**Films with (110) faces: minimum direct gap, electron affinity and ionisation energy**

The values in the following table, the minimum direct gap, electron affinity and ionisation energy of 17 films with (110) faces, were obtained from HISS calculations in the unnamed code. Before these calculations, the structures were relaxed with HSE06, which is not the method used for the values themselves.

| crystal | crystal structure | film | minimum direct gap (eV) | electron affinity (eV) | ionisation energy (eV) |
|---|---|---|---|---|---|
| SrGeF6(110) | Fm-3m | 14.9 Å | 8.12 | 2.333 | 10.450 |
| HfO2(110) | Pca2_1 | 7.2 Å | 6.05 | 1.400 | 7.348 |
| ZrO2(110) | P2_1/c | 10.9 Å | 6.04 | 1.402 | 7.439 |
| Ca2Ge3O8(110) | C2/m | 15.4 Å | 5.85 | 2.742 | 8.575 |
| ZnMoO4(110) | P2/c | 3.6 Å | 5.72 | 3.707 | 9.406 |
| ZnCN2(110) | I-42d | 9.3 Å | 5.60 | 2.172 | 7.415 |
| Mg2V2O7(110) | C2/m | 5.0 Å | 5.33 | 4.002 | 9.319 |
| Ti3Pb2O8(110) | C2/m | 10.6 Å | 4.70 | 2.284 | 6.638 |
| Sr2SnO4(110) | Cmce | 5.2 Å | 4.35 | 1.570 | 5.894 |
| CuBSe2(110) | I-42d | 3.7 Å | 3.44 | 3.351 | 6.760 |
| Cu2SiS3(110) | Cmc2_1 | 16.3 Å | 3.41 | 3.458 | 6.416 |
| Cd2SeS(110) | I-42d | 6.3 Å | 2.89 | 3.717 | 6.607 |
| MgHgTe2(110) | I-42d | 9.1 Å | 2.50 | 3.611 | 6.114 |
| Pb7Se2S5(110) | C2/m | 8.2 Å | 1.94 | 3.421 | 5.304 |
| Ba3ZnN2O(110) | P4/mmm | 8.6 Å | 1.73 | 1.297 | 3.025 |
| Sr2ZnAsP(110) | Cmc2_1 | 12.2 Å | 1.43 | 1.652 | 3.081 |
| In2GeTe(110) | I-42d | 6.8 Å | 1.19 | 4.131 | 5.132 |

The minimum direct gap and the ionisation energy largely go together: a larger minimum direct gap usually comes with a higher ionisation energy. HfO2(110) and Mg2V2O7(110) provide a counterexample. The minimum direct gap of HfO2(110) is larger (6.05 eV against 5.33 eV), but the ionisation energy of HfO2(110) is lower (7.348 eV against 9.319 eV).